The table lists the band gaps of 7 crystals of space group C2/m, calculated with PBE in VASP 6.6.1. We relax all structures with r2SCAN before these calculations. The mean atomic mass column reflects the formula of each crystal, not a computed value.

```json
[
  {"crystal": "TaW6", "mean atomic mass (u)": 183.43, "band gap (eV)": 0.000},
  {"crystal": "Ta10NbV", "mean atomic mass (u)": 162.78, "band gap (eV)": 0.000},
  {"crystal": "Pb4TeSeS2", "mean atomic mass (u)": 137.44, "band gap (eV)": 0.521},
  {"crystal": "WGeSn", "mean atomic mass (u)": 125.06, "band gap (eV)": 0.000},
  {"crystal": "SiGe2", "mean atomic mass (u)": 57.78, "band gap (eV)": 0.504},
  {"crystal": "LaY5Nb2O14", "mean atomic mass (u)": 45.15, "band gap (eV)": 3.003},
  {"crystal": "Li3Al2GaO6", "mean atomic mass (u)": 20.04, "band gap (eV)": 5.343}
]
```

In general, where the mean atomic mass is higher, the band gap is smaller. One exception is Pb4TeSeS2 compared with WGeSn. Its mean atomic mass is higher (137.44 u against 125.06 u), while its band gap is larger (0.521 eV against 0.000 eV).

These calculations do not establish that every crystal here can be made. Some exist only on paper.